Crystals that contain sodium: density and minimum optical phonon frequency

This table covers 15 crystals that contain sodium. Its columns hold the density and minimum optical phonon frequency, which we obtain from PBEsol calculations in VASP.

| crystal | structure | density (g/cm³) | min. optical phonon at Γ (cm⁻¹) |
|---|---|---|---|
| Na2HgGeO4 | Pmm2 | 6.67 | -293 |
| NaZr2BiO6 | P4/mmm | 6.16 | -168 |
| NaSbO3 | Pnma | 5.58 | 103 |
| NaCdCuTe2 | P-4m2 | 5.47 | 39 |
| Na2Cd3Se4 | P-43m | 4.65 | 48 |
| NaScTi2O6 | P4/mmm | 3.94 | -266 |
| Na2ZnSe2 | Ibam | 3.84 | 75 |
| NaCrS2 | R-3m | 3.32 | 142 |
| KNaTe | Pnma | 3.16 | 45 |
| BaNa2SiS4 | I-42m | 2.94 | 69 |
| Na2Li2SeO | R3m | 2.59 | -84 |
| Na3LiBr4 | P-43m | 2.57 | 33 |
| Na5BrCl4 | R-3m | 2.47 | 47 |
| K3Na2Cl5 | Immm | 2.09 | 51 |
| NaH2N | Fddd | 1.46 | -43 |

The minimum optical phonon frequency ranges from -293 cm⁻¹ for Na2HgGeO4 to 142 cm⁻¹ for NaCrS2. Knowing the minimum optical phonon frequency of a crystal in this table tells us little about its density. On average, the minimum optical phonon frequency is -142 cm⁻¹ for the 5 crystals that contain oxygen and 51 cm⁻¹ for the others.

Read the negative entries in the table as imaginary frequencies. Wherever one appears, the structure is unstable as given.